Here are density of states near the Fermi level and density for 10 crystals of four elements. All values come from PBEsol calculations run in Quantum ESPRESSO 7.5.

| crystal | DOS within 0.2 eV of the Fermi level (states/eV per atom) | density (g/cm³) |
|---|---|---|
| Al2Cd4AgIr (R3m) | 0.368 | 8.7 |
| BaSrTa2O6 (P4/mmm) | 0.239 | 8.6 |
| MnFeNi5Ru (Pmm2) | 1.065 | 9.5 |
| Ti4VCN4 (Immm) | 0.451 | 5.6 |
| Li4CuAsF3 (P6/mmm) | 0.444 | 3.3 |
| MgCoPb2O4 (P4/mmm) | 0.418 | 8.2 |
| CaLaNi2S6 (Fm-3m) | 0.651 | 4.5 |
| CrFeB7C (Pm) | 0.368 | 4.6 |
| Mn3Ni2AgP3 (Amm2) | 0.637 | 7.4 |
| Ba2TiRuO6 (P4/mmm) | 0.369 | 6.9 |

In this table, density of states near the Fermi level and density don't show any clear relation. The density runs from 3.3 g/cm³ for Li4CuAsF3 up to 9.5 g/cm³ for MnFeNi5Ru.